## Table of minimum direct gaps for crystals that contain sulfur

The table lists minimum direct gaps for 7 crystals that contain sulfur, calculated with LDA in Quantum ESPRESSO 7.5. The geometries are those obtained from an earlier relaxation with r2SCAN+D3(BJ). The mean atomic mass is not a calculated result. It follows directly from the chemical formula.

<table>
<tr><th>crystal</th><th>minimum direct gap (eV)</th><th>mean atomic mass (u)</th></tr>
<tr><td>H2C7S6 (P-1)</td><td>0.922</td><td>18.6</td></tr>
<tr><td>WMo3Se2S6 (Imm2)</td><td>1.107</td><td>68.5</td></tr>
<tr><td>Mo2Se3S (P3m1)</td><td>1.135</td><td>76.8</td></tr>
<tr><td>Zr2HfSe3S3 (P3m1)</td><td>1.137</td><td>77.1</td></tr>
<tr><td>Mo4Se7S (Cm)</td><td>1.313</td><td>80.7</td></tr>
<tr><td>TaReMo2S8 (Pmm2)</td><td>1.411</td><td>68.0</td></tr>
<tr><td>MoS2 (R3m)</td><td>1.698</td><td>53.4</td></tr>
</table>

The largest value of minimum direct gap is found for MoS2, the smallest for H2C7S6. The two values are 1.698 eV and 0.922 eV. In this set of crystals, minimum direct gap shows no clear dependence on mean atomic mass.

Calculations of this kind do not show whether all of these crystals can be made. Some of them exist only on paper.